This table holds calculated maximum zone-centre phonon frequencies without LO shift for 11 crystals that contain magnesium. The calculations used PET-OMAD-S and were run in UPET 0.3.1. Mean atomic masses are taken from the formulas and are not calculated results.

```
crystal       structure  mean atomic mass (u)  max. phonon at Γ, no LO shift (cm⁻¹)
Mg2Nb2O7           C2/m                    31                                 904.0
Na2MgSnSe3S          Cm                    57                                 322.9
MgHfN2         I4_1/amd                    58                                 557.2
SrMg2ZnIn          I4mm                    63                                 228.8
MgAg6Cl8          Fm-3m                    64                                 267.6
NaMg2AlTe4        I-42m                    76                                 306.7
MgAg2SnSe4        I-42m                    84                                 274.6
MgAg3        Cu3Au type                    87                                 228.6
CsKMgTe2          P-4m2                    90                                 229.0
MgZnHgTe3          Imm2                   112                                 267.6
MgTl          CsCl type                   114                                 150.5
```

The maximum zone-centre phonon frequency without LO shift and the mean atomic mass tend to move in opposite directions in this set. The tendency does not hold for MgAg2SnSe4 and SrMg2ZnIn. With 274.6 cm⁻¹ against 228.8 cm⁻¹, MgAg2SnSe4 has the higher maximum zone-centre phonon frequency without LO shift, but its mean atomic mass, 84 u, is higher than that of SrMg2ZnIn, 63 u. In this set, Mg2Nb2O7 has the highest maximum zone-centre phonon frequency without LO shift and MgTl the lowest maximum zone-centre phonon frequency without LO shift, with values of 904.0 cm⁻¹ and 150.5 cm⁻¹.